### Computed elastic constant C11, maximum zone-centre phonon frequency without LO shift, elastic constant C12 and lattice parameter a, crystals of the Cu3Au type that contain silver

The data set covers 8 crystals of the Cu3Au type that contain silver. Their elastic constant C11, maximum zone-centre phonon frequency without LO shift, elastic constant C12 and lattice parameter a are computed values, from MACE-MPA-0 calculations run in MACE 0.3.16.

```
crystal  C11 (GPa)  max. phonon at Γ, no LO shift (cm⁻¹)  C12 (GPa)   a (Å)
AgMo3        269.4                                200.99        226  3.9949
Co3Ag        222.4                                222.22        140  3.6968
Ti3Ag        114.8                                191.59        109  4.0909
TaAg3        137.0                                134.44        106  4.1720
Cu3Ag        146.6                                206.95        103  3.7870
Ag3Ru        131.7                                163.31         99  4.0880
VAg3          86.1                                142.45         67  4.1345
AgPb3         48.1                                 66.97         37  4.8385
```

There is a broad tendency for a larger lattice parameter a to go with a lower maximum zone-centre phonon frequency without LO shift. The trend does not hold for Ti3Ag and Ag3Ru. Although Ti3Ag has the larger lattice parameter a of the two (4.0909 Å versus 4.0880 Å), its maximum zone-centre phonon frequency without LO shift of 191.59 cm⁻¹ is higher than that of Ag3Ru (163.31 cm⁻¹). Of the crystals listed, AgPb3 has the lowest maximum zone-centre phonon frequency without LO shift (66.97 cm⁻¹) and Co3Ag the highest (222.22 cm⁻¹).